The table lists the band gap, density, formation energy and mean nearest-neighbour distance of 9 crystals that contain selenium. All values were calculated with PBEsol in the unnamed plane-wave code.

| crystal | structure | band gap (eV) | density (g/cm³) | formation energy (eV/atom) | mean nearest-neighbour distance (Å) |
|---|---|---|---|---|---|
| ThGeSe | I4/mmm | 0.000 | 9.1 | -1.324 | 2.94 |
| HgPb3Se4 | R-3m | 0.262 | 8.8 | -0.418 | 2.98 |
| Cd3Hg3Te3Se2S | Cm | 0.000 | 6.8 | -0.289 | 2.64 |
| InAgSeS | P3m1 | 0.000 | 6.8 | -0.353 | 2.72 |
| Zr4HfSe10 | Immm | 0.000 | 6.4 | -1.030 | 2.80 |
| InAgSe2 | I-42d | 0.000 | 5.8 | -0.370 | 2.61 |
| Ge2Se3S | P1 | 1.528 | 4.1 | -0.254 | 2.31 |
| NaLiTeSe | P3m1 | 0.000 | 3.9 | -0.705 | 2.81 |
| K2CoSe2 | Ibam | 0.000 | 3.6 | -0.699 | 2.73 |

The largest mean nearest-neighbour distance here is 2.98 Å, for HgPb3Se4. The smallest is 2.31 Å, for Ge2Se3S. Sorting by mean nearest-neighbour distance roughly sorts by formation energy in the opposite direction. The match is not exact. Compare HgPb3Se4 with Zr4HfSe10. The mean nearest-neighbour distance of HgPb3Se4 is larger, at 2.98 Å versus 2.80 Å. Its formation energy, at -0.418 eV/atom versus -1.030 eV/atom, is higher all the same.